# Crystals that contain aluminium: effective hole mass and band gap

For 11 crystals that contain aluminium, we collect here the effective hole mass and band gap as obtained from WC calculations carried out in SIESTA. Structural relaxation had been carried out beforehand with r2SCAN, and these structures were used without change. Note that the mean atomic mass is determined by the composition, not by the calculations.

| crystal | hole mass (mₑ) | mean atomic mass (u) | band gap (eV) |
|---|---|---|---|
| Al2BN3 (P3m1) | 0.8 | 17.80 | 4.4 |
| Al5BN6 (R3) | 0.7 | 19.15 | 4.6 |
| Al3GaB2N6 (P3m1) | 0.8 | 21.36 | 3.7 |
| ScAlSi2O7 (C2) | 2.4 | 21.83 | 4.5 |
| KAlSiO4 (P6_3) | 1.9 | 22.59 | 4.7 |
| SrTiAl2O6 (P4/mmm) | 0.6 | 28.54 | 0.4 |
| LuScAlInO6 (R3) | 1.9 | 45.77 | 3.5 |
| Al2GaIn2P5 (R3m) | 0.3 | 50.82 | 1.1 |
| Al2InB3As6 (Cm) | 0.2 | 54.23 | 0.3 |
| AlGaInAs3 (Imm2) | 0.1 | 72.72 | 0.5 |
| Al2In4As5P (P3m1) | 0.1 | 76.57 | 0.3 |

For the 4 entries that contain oxygen, the mean effective hole mass comes to 1.7 mₑ. The other entries average 0.4 mₑ. On the whole, the band gap is larger where the effective hole mass is larger, although the trend is not strict. Not every pair follows this pattern. Although LuScAlInO6 has a larger effective hole mass than Al5BN6, 1.9 mₑ versus 0.7 mₑ, its band gap of 3.5 eV is smaller than that of Al5BN6, which is 4.6 eV. The band gaps given by WC are usually somewhat smaller than the measured ones.